# Computed minimum optical phonon frequency, mean nearest-neighbour distance and Young's modulus for a set of crystals that contain cadmium

Calculations with PBEsol+D3 in SIESTA provided the minimum optical phonon frequency, mean nearest-neighbour distance and Young's modulus of 9 crystals that contain cadmium, which are presented in the following table.

```
crystal       structure  min. optical phonon at Γ (cm⁻¹)  mean nearest-neighbour distance (Å)  Young's modulus (GPa)
Cd4Te3S            Pmm2                            23.48                                 2.65                  33.94
Cd5TeSe2S2        I-4m2                            20.21                                 2.57                  36.18
Cd4TeS3            P3m1                            18.60                                 2.52                  36.28
Li2CdSnS4         I-42m                            69.23                                 2.39                  42.71
ZnCdSe2            P3m1                            29.79                                 2.50                  46.02
ZnCdTe2             R3m                            34.89                                 2.68                  46.07
CdZnS2              R3m                            53.16                                 2.36                  63.76
CdCu2SiSe2S2       Fmm2                            39.01                                 2.27                  65.89
CaCdF4             Pmmn                            93.52                                 2.34                  92.97
```

With a Young's modulus of 92.97 GPa, CaCdF4 stands at the top of the set. Cd4Te3S stands at the bottom, with 33.94 GPa. For most pairs of crystals in the table, the one with the higher Young's modulus also has the higher minimum optical phonon frequency.

One departure from the trend concerns Cd4TeS3 and Cd4Te3S. With 36.28 GPa against 33.94 GPa, Cd4TeS3 has the higher Young's modulus, but its minimum optical phonon frequency (18.60 cm⁻¹) is lower than that of Cd4Te3S (23.48 cm⁻¹). Taking separately the 4 crystals that contain tellurium, one finds a mean Young's modulus of 38.12 GPa for them and of 62.27 GPa for the rest.